**Calculated work function and density of states near the Fermi level of films with (10-10) faces**

For 7 films with (10-10) faces, the work function and density of states near the Fermi level were calculated with vdW-DF2 using SIESTA 5.4.2. The results are tabulated below. The calculations used structures relaxed beforehand with PBEsol.

| crystal | crystal structure | film | work function (eV) | DOS within 0.2 eV of the Fermi level (states/eV per atom) |
|---|---|---|---|---|
| Zn3Ga3CuAu2(10-10) | – | 12 Å, Cu at the surface | 4.365 | 0.383 |
| ZnGaAu(10-10) | – | 12 Å, Au at the surface | 4.505 | 0.362 |
| MnSb(10-10) | NiAs type | 6.9 Å | 4.747 | 0.596 |
| CoRh(10-10) | NiAs type | 6.8 Å | 4.932 | 1.538 |
| Zn3Ga3Au2Hg(10-10) | – | 12 Å, Hg at the surface | 4.141 | 0.338 |
| NiPd(10-10) | R-3m | 4.6 Å | 5.068 | 1.530 |
| Zn3Ga3AgAu2(10-10) | – | 12 Å, Ag at the surface | 4.391 | 0.336 |

Of all entries, NiPd(10-10) gave the largest work function (5.068 eV) and Zn3Ga3Au2Hg(10-10) the smallest (4.141 eV). Where the work function was larger, the density of states near the Fermi level was usually higher too. ZnGaAu(10-10) and Zn3Ga3CuAu2(10-10) went against this tendency. ZnGaAu(10-10) had the larger work function (4.505 eV against 4.365 eV), yet its density of states near the Fermi level (0.362 states/eV per atom) was lower than that of Zn3Ga3CuAu2(10-10) (0.383 states/eV per atom).